Here are 15 films with (001) faces. Their surface energy and mean nearest-neighbour distance were calculated with PBEsol in GPAW.

```
crystal         crystal structure    film  surface energy (J/m²)  mean nearest-neighbour distance (Å)
CsO2(001)                  I4/mmm  10.7 Å                   0.12                               1.8478
PbF2(001)                    Pnma  15.3 Å                   0.20                               2.3762
PbTe(001)               rock salt  12.9 Å                   0.22                               3.0484
CsSi(001)                    Cmcm   9.7 Å                   0.36                               2.9425
Sn(001)                  I4_1/amd   6.3 Å                   0.46                               2.9078
YBi(001)                rock salt  15.6 Å                   0.58                               3.0757
ScS(001)                rock salt  10.3 Å                   0.65                               2.5239
PtAs2(001)                   C2/m  11.0 Å                   0.83                               2.4940
Pt2SiGe(001)               P2_1/c  11.0 Å                   1.50                               2.4099
MgAl2Cu(001)                 Cmcm  14.1 Å                   1.56                               2.5308
VO2(001)                 P4_2/mnm   4.2 Å                   1.65                               1.8053
Pd(001)                       fcc   7.8 Å                   1.89                               2.7184
Ta3Si2Ge4(001)               C222  20.0 Å                   2.00                               2.6106
RuSi(001)                   P2_13   7.0 Å                   2.41                               2.4189
NiB(001)                     Cmcm   4.5 Å                   2.80                               1.9232
```

There is no clear relation between the surface energy and the mean nearest-neighbour distance in this table. At 2.80 J/m², the surface energy of NiB(001) is the highest here. The surface energy of CsO2(001), 0.12 J/m², is the lowest.